### Mean nearest-neighbour distance and density in a set of crystals that contain carbon

We calculated the mean nearest-neighbour distance and density of 11 crystals that contain carbon with MACE-MPA-0, using MACE. The results are summarized in the table. The mean atomic mass comes from the formula of each crystal rather than from the calculations. Whether every crystal here can be made is beyond what these calculations show. Some of them exist only on paper.

```
crystal	mean atomic mass (u)	mean nearest-neighbour distance (Å)	density (g/cm³)
BaMgC2O6 (R-3c)	28	1.5297	3.645
Ti2CO (R-3m)	31	2.1333	5.079
CrFeCN (P3m1)	33	1.8931	6.068
Si5SnPbC5 (P3m1)	44	1.9982	5.097
TaSiC2 (R3m)	58	1.9584	7.833
YMn2Ge2C (P4/mmm)	59	2.2717	6.921
Zr6CO (P312)	72	2.2883	6.397
TiWC (R3m)	81	2.1005	10.657
Ta4C3N (Fmm2)	97	2.2378	14.023
Ta2CN (Pmmm)	97	2.1800	14.548
HfTaSiC (R3m)	100	2.3456	11.265
```

On the whole, the mean nearest-neighbour distance and the mean atomic mass rise together: a larger mean nearest-neighbour distance mostly goes with a higher mean atomic mass. One exception is Ti2CO. Its mean nearest-neighbour distance of 2.1333 Å is larger than the 1.9584 Å of TaSiC2, but its mean atomic mass, 31 u, is lower than that of TaSiC2, 58 u. Of all entries, BaMgC2O6 shows the smallest mean nearest-neighbour distance, 1.5297 Å, while HfTaSiC shows the largest, 2.3456 Å.